**Films with (100) faces: density of states near the Fermi level and work function**

Logged here are 8 films with (100) faces with their density of states near the Fermi level and work function, computed at the revPBE level using VASP 6.6.1. The crystal structures had been relaxed beforehand with PBE.

```
crystal        crystal structure    film  DOS within 0.2 eV of the Fermi level (states/eV per atom)  work function (eV)
NiSi(100)                   Pnma   5.2 Å                                                       0.73                4.83
FeNi(100)                   C2/m  16.5 Å                                                       0.99                4.66
WAs2(100)                   C2/m  16.0 Å                                                       0.59                4.50
Nb2AsP(100)                 Imm2  10.2 Å                                                       0.61                4.45
Cu3Sn(100)                  Pmmn   4.3 Å                                                       0.54                4.36
NiGe(100)                   Pnma   5.4 Å                                                       0.67                4.35
TiTaSiGe(100)             Pmn2_1   7.0 Å                                                       0.78                4.18
LaScTe(100)               P4/nmm  11.1 Å                                                       1.13                2.93
```

For work function, the extremes are NiSi(100) at 4.83 eV and LaScTe(100) at 2.93 eV, the former being the largest and the latter the smallest in the set. In this table there is no clear relation between work function and density of states near the Fermi level. Splitting the table, the 3 crystals that contain nickel average 4.61 eV in work function, and the rest average 4.08 eV.